Density and lattice parameter a of crystals with the bcc structure

We calculated the density and lattice parameter a of 14 crystals with the bcc structure with PBEsol+D4, using VASP 6.6.1, and the results are collected in the table.

```
crystal  density (g/cm³)  a (Å)
K                   0.93  5.191
Na                  1.06  4.162
Cs                  2.06  5.988
I                   6.62  3.993
Zr                  7.03  3.506
Sb                  7.94  3.706
Gd                  8.64  3.925
Fe                  8.71  2.771
Cd                  9.03  3.458
Mo                 10.50  3.119
Pb                 11.93  3.863
Pd                 12.25  3.067
Au                 19.55  3.223
Pt                 21.67  3.104
```

On the whole, crystals with a larger lattice parameter a have a lower density, though there are exceptions. Au does not fit this tendency: its lattice parameter a is larger than that of Fe (3.223 Å against 2.771 Å), yet its density is higher (19.55 g/cm³ against 8.71 g/cm³). No crystal in the table exceeds Cs in lattice parameter a, which reaches 5.988 Å there, and none falls below Fe, at 2.771 Å. With lattice parameters a of 3.067 Å and 3.104 Å, Pd and Pt are nearly level, whereas their densities of 12.25 g/cm³ and 21.67 g/cm³ are not.